## Point defects in crystals that contain silicon compared by outward shift of the neighbours, maximum shift of a host atom and maximum gap near the Fermi level

This table covers 6 point defects in crystals that contain silicon. Its columns hold the outward shift of the neighbours, maximum shift of a host atom and maximum gap near the Fermi level, which we obtain from r2SCAN calculations in GPAW.

```
crystal   crystal structure                                                       defect  mean outward shift of neighbours (Å)  max. shift of a host atom (Å)  max. gap near the Fermi level (eV)
NaLiSiH6              F-43m                                  H vacancy, cell of 35 atoms                                  −0.1                            0.1                                 1.1
Si7Ge                 P-43m  Ge-on-Si antisite (next to 1 Ge and 3 Si), cell of 32 atoms                                   0.0                            0.0                                 0.6
Si5Ge3                 Cmm2  Si-on-Ge antisite (next to 1 Ge and 3 Si), cell of 32 atoms                                   0.0                            0.0                                 0.6
Si4SnC5                 I-4                           C-on-Si antisite, cell of 40 atoms                                  −0.2                            0.2                                 2.0
Si3Ge3N8                 C2                    N vacancy (site 4 of 4), cell of 27 atoms                                   0.0                            0.1                                 1.2
SiO2               P4_12_12                                 Si vacancy, cell of 23 atoms                                  −0.2                            0.6                                 3.8
```

The mean maximum gap near the Fermi level comes to 0.8 eV for the 3 crystals that contain germanium, against 2.3 eV for the rest. On the whole, the crystals with the larger maximum shift of a host atom also have the larger maximum gap near the Fermi level.